Computed formation energy and longitudinal speed of sound across crystals of space group R3

This section collects formation energy and longitudinal speed of sound for 9 crystals of space group R3. The values are results of PET-OMat-S calculations carried out with UPET.

| crystal | formation energy (eV/atom) | longitudinal speed of sound (km/s) |
|---|---|---|
| Mg2ZrVS6 | -1.1889 | 5.8 |
| Ti3Si3N8 | -1.1036 | 8.7 |
| ScAl3Ga4S12 | -0.8433 | 6.1 |
| Zr3Ge3N8 | -0.6630 | 5.9 |
| AlGa2InS6 | -0.6144 | 5.3 |
| AlGa5Sb6 | -0.1374 | 4.0 |
| Ru4SiSn3 | -0.0948 | 4.8 |
| Si6Ge7Sn | 0.0379 | 5.6 |
| Ru4SiC3 | 0.4102 | 4.9 |

There is a general tendency for the longitudinal speed of sound to be lower in crystals whose formation energy is higher. Not every pair follows the rule. For ScAl3Ga4S12 the formation energy is -0.8433 eV/atom and for Mg2ZrVS6 it is -1.1889 eV/atom, yet the longitudinal speed of sound of ScAl3Ga4S12 (6.1 km/s) is higher than that of Mg2ZrVS6 (5.8 km/s).

Of all entries, Mg2ZrVS6 shows the lowest formation energy, -1.1889 eV/atom, and Ru4SiC3 the highest, 0.4102 eV/atom. The mean formation energy is -0.2585 eV/atom for the crystals outside the group of 3 that contain sulfur, and -0.8822 eV/atom within that group.